## Exercise on crystals of three elements: effective electron mass, mean nearest-neighbour distance and density

The table below lists the effective electron mass, mean nearest-neighbour distance and density of 8 crystals of three elements, all calculated with PBEsol in VASP 6.6.1.

| crystal | structure | electron mass (mₑ) | mean nearest-neighbour distance (Å) | density (g/cm³) |
|---|---|---|---|---|
| Cs2HgBr4 | P2_1 | 0.5 | 2.89 | 4.69 |
| Mg3CdSe4 | Cm | 0.2 | 2.58 | 3.90 |
| AlIn3P4 | Amm2 | 0.1 | 2.45 | 4.27 |
| NaLi2F3 | P2/m | 0.7 | 2.09 | 2.70 |
| Sc5GaN6 | Amm2 | 0.5 | 2.08 | 4.08 |
| Al2CO | R-3m | 0.3 | 1.95 | 3.42 |
| B4P3N | Pmm2 | 0.4 | 1.77 | 3.10 |
| SnSiO4 | P4_122 | 0.5 | 1.71 | 2.63 |

Crystals with a larger mean nearest-neighbour distance mostly have a higher density as well, although this is a tendency rather than a strict rule. Compare NaLi2F3 with Al2CO. Although NaLi2F3 has the larger mean nearest-neighbour distance of the two (2.09 Å against 1.95 Å), its density of 2.70 g/cm³ is lower than the 3.42 g/cm³ of Al2CO. NaLi2F3 (2.09 Å) and Sc5GaN6 (2.08 Å) are close in mean nearest-neighbour distance, yet they stand well apart in density, at 2.70 g/cm³ and 4.08 g/cm³.